Maximum zone-centre phonon frequency without LO shift, longitudinal speed of sound, Young's modulus and minimum optical phonon frequency of crystals of space group P-4m2

The table listed the maximum zone-centre phonon frequency without LO shift, longitudinal speed of sound, Young's modulus and minimum optical phonon frequency of 10 crystals of space group P-4m2, calculated with PET-MAD-S 1.6 in UPET 0.3.1.

```
crystal      max. phonon at Γ, no LO shift (cm⁻¹)  longitudinal speed of sound (km/s)  Young's modulus (GPa)  min. optical phonon at Γ (cm⁻¹)
TiSnC2                                        618                                 6.5                 158.02                           183.36
Al2AsP                                        409                                 6.6                 108.84                           127.59
ZrTiPd2Sn2                                    221                                 4.9                 142.42                            97.64
Al4As3P                                       437                                 6.1                 104.19                            87.05
GaInP2                                        341                                 5.3                  99.90                            85.23
Cs2AgBiSb2                                    118                                 2.2                  19.13                            45.44
AlIn5As6                                      350                                 4.2                  69.12                            40.26
LiIn3Sb2Te2                                   317                                 3.2                  40.67                            37.85
Al3Ga3Cu2                                     306                                 4.4                  56.24                            17.68
Hg4Te3S                                       203                                 2.7                  31.35                            16.80
```

The table showed a tendency for crystals of higher longitudinal speed of sound to have a higher Young's modulus. Not every crystal followed this tendency. Al4As3P, with a longitudinal speed of sound of 6.1 km/s, had a higher longitudinal speed of sound than ZrTiPd2Sn2 (4.9 km/s), yet its Young's modulus of 104.19 GPa was lower than the 142.42 GPa of ZrTiPd2Sn2.